For 13 films that contain silver, the density of states near the Fermi level, work function and mean nearest-neighbour distance were calculated with PBEsol in the unnamed code. The results are given in the following table.

```
crystal           crystal structure                     film  DOS within 0.2 eV of the Fermi level (states/eV per atom)  work function (eV)  mean nearest-neighbour distance (Å)
Cu2AgSn(001)                   Cmcm                    4.4 Å                                                      0.514                4.50                                 2.63
Ti2CuAg(110)                   P4mm                    4.5 Å                                                      1.282                4.25                                 2.53
Zr2Ag(001)                   I4/mmm                   11.9 Å                                                      1.359                3.84                                 2.96
Y4InAgHg2(11-20)               R-3m                   10.3 Å                                                      1.157                3.60                                 3.08
LiAg(110)                         –  11 Å, Li at the surface                                                      0.307                3.52                                 2.66
CoAg(11-20)                 WC type                    5.3 Å                                                      1.064                4.40                                 2.40
Ag2Mo9(111)                       –  10 Å, Ag at the surface                                                      0.906                4.20                                 2.62
CoCuAg(11-20)                  P3m1                    5.3 Å                                                      0.810                4.41                                 2.41
Ti2Ag3(001)                       –  10 Å, Ti at the surface                                                      1.282                4.32                                 2.85
Rb2AgPdF6(100)               I4/mmm                    6.1 Å                                                      0.381                5.43                                 2.17
AlCuAg(100)                    Imm2                    7.6 Å                                                      0.263                4.24                                 2.55
Th2Ag(101)                   I4/mcm                   11.3 Å                                                      1.395                3.37                                 3.04
InCu2Ag2Sn(001)                   –  13 Å, In at the surface                                                      0.439                4.36                                 2.68
```

The mean nearest-neighbour distance ranges from 2.17 Å for Rb2AgPdF6(100) to 3.08 Å for Y4InAgHg2(11-20). The data indicate that mean nearest-neighbour distance and work function tend to move in opposite directions. A larger mean nearest-neighbour distance is mostly accompanied by a smaller work function. The tendency is not followed by Cu2AgSn(001) and Ti2CuAg(110). Here Cu2AgSn(001) has the larger mean nearest-neighbour distance, 2.63 Å compared with 2.53 Å, while its work function of 4.50 eV is larger than the value of 4.25 eV for Ti2CuAg(110). A second exception is given by Ti2Ag3(001) and Ag2Mo9(111). Of the two, the larger mean nearest-neighbour distance belongs to Ti2Ag3(001) (2.85 Å, against 2.62 Å for Ag2Mo9(111)), while its work function of 4.32 eV is nonetheless larger than the 4.20 eV of Ag2Mo9(111). The mean nearest-neighbour distance is nearly the same for LiAg(110) and InCu2Ag2Sn(001) (2.66 Å and 2.68 Å), but their work functions differ clearly, at 3.52 eV and 4.36 eV.